### The band gap and effective hole mass of crystals of space group P6_222

For 6 crystals of space group P6_222, the band gap and effective hole mass come from calculations with PBEsol in VASP 6.6.1. The table collects them.

```
crystal  band gap (eV)  hole mass (mₑ)
ZnTe             0.451             0.1
CdF2             3.706             2.0
ZnF2             4.144             2.0
LaPO4            5.154             3.3
LuPO4            5.328             4.4
YPO4             5.540             3.1
```

Crystals with a larger effective hole mass mostly have a larger band gap as well. Compare LaPO4 with YPO4. The effective hole mass is 3.3 mₑ for LaPO4 and 3.1 mₑ for YPO4. The band gap is 5.154 eV for LaPO4 and 5.540 eV for YPO4, so it is smaller for the crystal with the larger effective hole mass. The 3 crystals that contain oxygen have a mean band gap of 5.341 eV. The others have a mean of 2.767 eV. The band gap is largest for YPO4 (5.540 eV) and smallest for ZnTe (0.451 eV). The band gaps here come from PBEsol. They are usually smaller than measured values.